All values in this table were calculated with r2SCAN+D3(BJ)-ATM, using the unnamed code. It covers the refractive index and minimum optical phonon frequency of 6 crystals that contain oxygen.

| crystal | long-wavelength refractive index | min. optical phonon at Γ (cm⁻¹) |
|---|---|---|
| SnO2 (Pbcn) | 2.046 | 144.73 |
| Li2O (antifluorite) | 1.653 | 474.85 |
| CaCO3 (R-3c) | 1.623 | 92.78 |
| YV2GaO8 (I-4) | 2.318 | -78.13 |
| BaZrO3 (cubic perovskite) | 2.118 | 106.71 |
| SrCaTi2O6 (I-42m) | 2.376 | -84.13 |

- The upper end of the minimum optical phonon frequency range was 474.85 cm⁻¹, for Li2O. The lower end was -84.13 cm⁻¹, for SrCaTi2O6.
- A higher minimum optical phonon frequency mostly went together with a lower refractive index.
- The trend did not hold for SnO2 compared with CaCO3. Although SnO2 had the higher minimum optical phonon frequency (144.73 cm⁻¹ versus 92.78 cm⁻¹), its refractive index (2.046) was higher than that of CaCO3 (1.623).

The phonon frequencies were tabulated with imaginary values listed as negative numbers. Where a negative frequency appeared, the structure was judged not to be stable in this form.